For 18 crystals of space group Cm, the table gives the Young's modulus, longitudinal speed of sound and Debye temperature that UPET yields at the PET-OMat-S level.

| crystal | Young's modulus (GPa) | longitudinal speed of sound (km/s) | elastic Debye temperature (K) |
|---|---|---|---|
| ZnCd4Te2Se2S | 44 | 3.497 | 189.83 |
| Ge6SnTe6Se | 46 | 3.062 | 191.82 |
| Hf4Te3S5 | 59 | 3.254 | 210.55 |
| Cu6SeS5 | 62 | 4.685 | 276.47 |
| TaNbO5 | 62 | 4.692 | 285.60 |
| Al5Ga6InSb9As3 | 72 | 4.266 | 265.84 |
| In4AsP3 | 75 | 4.446 | 273.94 |
| AlIn2As2P | 79 | 4.632 | 290.15 |
| TaNb2Co3 | 95 | 4.703 | 248.41 |
| Si5Ge6Sn | 114 | 5.553 | 387.32 |
| Be6TeSe5 | 122 | 5.586 | 424.09 |
| Fe3CoPd3 | 124 | 4.565 | 307.87 |
| LuScC3N6 | 133 | 6.373 | 500.07 |
| Co3NiRuSi10 | 144 | 6.677 | 455.82 |
| HfCrAs4 | 150 | 4.917 | 337.92 |
| Pt3IrSi4 | 213 | 4.923 | 347.11 |
| Hf2NbVN4 | 325 | 6.213 | 520.42 |
| Ta2W4C3N3 | 588 | 6.665 | 594.00 |

Of all entries, Ta2W4C3N3 has the highest Debye temperature, at 594.00 K, and ZnCd4Te2Se2S has the lowest, at 189.83 K. A higher longitudinal speed of sound tends to go with a higher Debye temperature in this set. TaNb2Co3 and Fe3CoPd3 run against this tendency: TaNb2Co3 has the higher longitudinal speed of sound of the two (4.703 km/s against 4.565 km/s), yet its Debye temperature, 248.41 K, is lower than that of Fe3CoPd3, 307.87 K. A similar exception appears for Co3NiRuSi10 and Hf2NbVN4: the longitudinal speed of sound of Co3NiRuSi10 is higher than that of Hf2NbVN4 (6.677 km/s against 6.213 km/s), but the Debye temperature of Co3NiRuSi10 is lower (455.82 K against 520.42 K). The 3 crystals that contain nitrogen have a mean Debye temperature of 538.16 K, the others one of 299.52 K.